This table holds calculated maximum gap near the Fermi level and defect formation energy for 10 point defects in crystals that contain tin, obtained with PBEsol in CP2K.

\begin{tabular}{lrrrr}
\hline
crystal & crystal structure & defect & max. gap near the Fermi level (eV) & defect formation energy (eV) \\
\hline
Hf2SiSnO8 & Immm & Sn-on-Hf antisite, cell of 36 atoms & 2.05 & 6.7 \\
HfSnO4 & Cmmm & O vacancy (next to 2 Hf and 1 Sn), cell of 23 atoms & 2.10 & 4.3 \\
SnPbO3 & cubic perovskite & Pb vacancy, cell of 39 atoms & 0.82 & 4.2 \\
GeSnO4 & Cmmm & O vacancy (next to 2 Ge and 1 Sn), cell of 23 atoms & 1.57 & 3.3 \\
Si4SnC5 & R3m & Sn-on-Si antisite (site 3 of 4), cell of 40 atoms & 0.82 & 3.2 \\
SiSnC2 & P3m1 & H interstitial, cell of 33 atoms & 1.10 & 2.0 \\
Ba3ZrSn2O9 & P4/mmm & Li interstitial, cell of 31 atoms & 1.15 & 0.7 \\
KSnAs & P6\_3mc & Li interstitial, cell of 25 atoms & 0.34 & 0.4 \\
Si2Ge2Sn & Cm & Si-on-Ge antisite (next to 3 Si and 1 Sn), cell of 30 atoms & 0.22 & 0.0 \\
Si3Ge2Sn & Imm2 & Si-on-Sn antisite, cell of 30 atoms & 0.27 & -0.4 \\
\hline
\end{tabular}

The smallest maximum gap near the Fermi level in the table belonged to the Si-on-Ge antisite in Si2Ge2Sn (0.22 eV), the largest to the O vacancy in HfSnO4 (2.10 eV). A larger maximum gap near the Fermi level tended to go with a higher defect formation energy. The Li interstitial in Ba3ZrSn2O9 and the Pb vacancy in SnPbO3 went against this. The Li interstitial in Ba3ZrSn2O9 had the larger maximum gap near the Fermi level, 1.15 eV against 0.82 eV, but its defect formation energy, 0.7 eV, was lower than the 4.2 eV of the Pb vacancy in SnPbO3. Averaged over the 5 crystals that contain oxygen, the maximum gap near the Fermi level was 1.54 eV, compared with 0.55 eV for the others. The defects were neutral, and their energies were for atoms exchanged with the pure elements.